We consider 14 crystals of three elements. Their elastic constant C33, effective hole mass, Young's modulus and transverse speed of sound were calculated with the unnamed code at the PBEsol level and are listed below.

| crystal | structure | C33 (GPa) | hole mass (mₑ) | Young's modulus (GPa) | transverse speed of sound (km/s) |
|---|---|---|---|---|---|
| AlGa4As5 | R3m | 142 | 0.09 | 105.8 | 2.92 |
| Cd5Se4S | R3m | 85 | 0.16 | 43.2 | 1.69 |
| Be5CdTe6 | P31m | 123 | 0.33 | 83.2 | 2.48 |
| MgGeN2 | I-42d | 176 | 0.53 | 201.9 | 4.22 |
| Al2CdTe4 | P-42m | 44 | 0.58 | 42.6 | 1.81 |
| LiGaS2 | I-42d | 64 | 0.58 | 56.2 | 2.70 |
| ZnSiN2 | R3m | 369 | 0.59 | 239.4 | 4.39 |
| YAgS2 | P-42_1m | 95 | 0.63 | 85.5 | 2.53 |
| MgGeS3 | R-3 | 119 | 0.66 | 88.2 | 3.14 |
| Ca2MgO3 | P-3m1 | 252 | 0.89 | 199.5 | 4.82 |
| NbGaO4 | I-4m2 | 188 | 1.21 | 132.3 | 3.05 |
| MgSiO3 | R3c | 381 | 1.79 | 365.4 | 6.11 |
| ScInO3 | R3c | 230 | 1.85 | 187.0 | 3.53 |
| La4Y2O9 | R3 | 143 | 2.46 | 107.7 | 2.48 |

On the whole, the crystals with the higher Young's modulus are also those with the higher elastic constant C33. An exception is MgGeN2. Its Young's modulus of 201.9 GPa exceeds the 187.0 GPa of ScInO3, but its elastic constant C33, 176 GPa, is lower than that of ScInO3, 230 GPa. The elastic constant C33 is highest for MgSiO3, at 381 GPa, and lowest for Al2CdTe4, at 44 GPa.